For 10 films with (11-20) faces, the electron affinity and minimum direct gap were obtained from PBEsol calculations carried out with VASP, and the results are collected in the following table. The atomic positions and cell shapes had been optimized beforehand with PBE.

| crystal | crystal structure | film | electron affinity (eV) | minimum direct gap (eV) |
|---|---|---|---|---|
| ZnTe(11-20) | wurtzite | 8.7 Å | 3.4 | 1.969 |
| YBiO3(11-20) | P3m1 | 7.5 Å | 1.8 | 2.783 |
| Ga2AsP(11-20) | P3m1 | 7.9 Å | 3.9 | 1.732 |
| LiAlO2(11-20) | R-3m | 8.5 Å | 2.4 | 3.533 |
| SiC(11-20) | P-6m2 | 9.3 Å | 4.4 | 0.986 |
| GeSn2C(11-20) | P3m1 | 7.9 Å | 4.2 | 0.604 |
| TiSiC2(11-20) | P6_3mc | 8.0 Å | 3.5 | 0.906 |
| CdS(11-20) | wurtzite | 12.6 Å | 4.5 | 1.544 |
| YScO3(11-20) | P3m1 | 3.5 Å | 1.9 | 3.420 |
| Si4Ge2SnC3(11-20) | R3m | 3.5 Å | 4.1 | 0.664 |

- The electron affinity ranges from 1.8 eV for YBiO3(11-20) to 4.5 eV for CdS(11-20).
- A larger electron affinity is usually accompanied by a smaller minimum direct gap in this table.
- An exception is CdS(11-20) compared with Si4Ge2SnC3(11-20). Its electron affinity is larger: 4.5 eV versus 4.1 eV. Its minimum direct gap is larger: 1.544 eV versus 0.664 eV.
- The 3 crystals that contain oxygen have a mean electron affinity of 2.0 eV, compared with 4.0 eV for the others.